### Maximum zone-centre phonon frequency without LO shift, mean nearest-neighbour distance, density and Fermi velocity across a set of crystals of two elements

For 6 crystals of two elements, we calculated the maximum zone-centre phonon frequency without LO shift, mean nearest-neighbour distance, density and Fermi velocity with PBE+D3(BJ) in CP2K 2026.2, and the results are listed in the table.

| crystal | max. phonon at Γ, no LO shift (cm⁻¹) | mean nearest-neighbour distance (Å) | density (g/cm³) | mean Fermi velocity (×10⁵ m/s) |
|---|---|---|---|---|
| AgTe (zinc blende) | 152 | 2.72 | 6.33 | 5.8 |
| LuSe (rock salt) | 199 | 2.79 | 9.75 | 8.9 |
| LuS (rock salt) | 286 | 2.66 | 9.15 | 9.7 |
| LiAg2 (P6/mmm) | 250 | 2.70 | 7.25 | 11.4 |
| InAg3 (Cu3Au type) | 163 | 2.94 | 10.10 | 12.2 |
| AgAu (P4/mmm) | 170 | 2.85 | 14.94 | 12.6 |

The highest density in the table belongs to AgAu, at 14.94 g/cm³, and the lowest to AgTe, at 6.33 g/cm³. As a rule, the crystals with a higher density also have a higher Fermi velocity, though the rule is not strict. LuSe and LiAg2 run against this: LuSe has the higher density (9.75 g/cm³ against 7.25 g/cm³), yet its Fermi velocity is lower (8.9 ×10⁵ m/s against 11.4 ×10⁵ m/s).